Below are 12 crystals that contain germanium with their transverse speed of sound, elastic constant C11 and volume per atom. We computed them with PET-OMAD-S+D3(BJ), using UPET.

```
crystal     structure  transverse speed of sound (km/s)  C11 (GPa)  volume per atom (Å³)
Si3Ge3N8         R-3m                               6.2        587                  8.92
SiGe5N8          R-3m                               5.5        555                  9.48
ZnGeN2           R-3m                               4.0        478                  9.26
Si4GeC5           R3m                               6.6        462                 10.46
GeSn3O8           R-3                               3.9        389                 10.34
Ru4Si3Ge           R3                               3.3        357                 12.75
GeO2           rutile                               4.5        285                  9.30
GeO2         P4_2/mnm                               4.4        278                  9.30
MgGeN2          I-42d                               4.1        249                 11.54
Ge3Sn3N8          P-6                               3.1        161                 13.69
ZnGeSb2         I-42d                               2.1         76                 27.06
In4GeSb2Te      I-42m                               1.7         60                 32.18
```

Crystals with a higher elastic constant C11 mostly have a smaller volume per atom. Compare Si4GeC5 and GeO2 (P4_2/mnm). Si4GeC5 has a higher elastic constant C11 (462 GPa, against 278 GPa for GeO2 (P4_2/mnm)), but a larger volume per atom (10.46 Å³, against 9.30 Å³). In4GeSb2Te has the largest volume per atom, at 32.18 Å³. Si3Ge3N8 has the smallest volume per atom, at 8.92 Å³.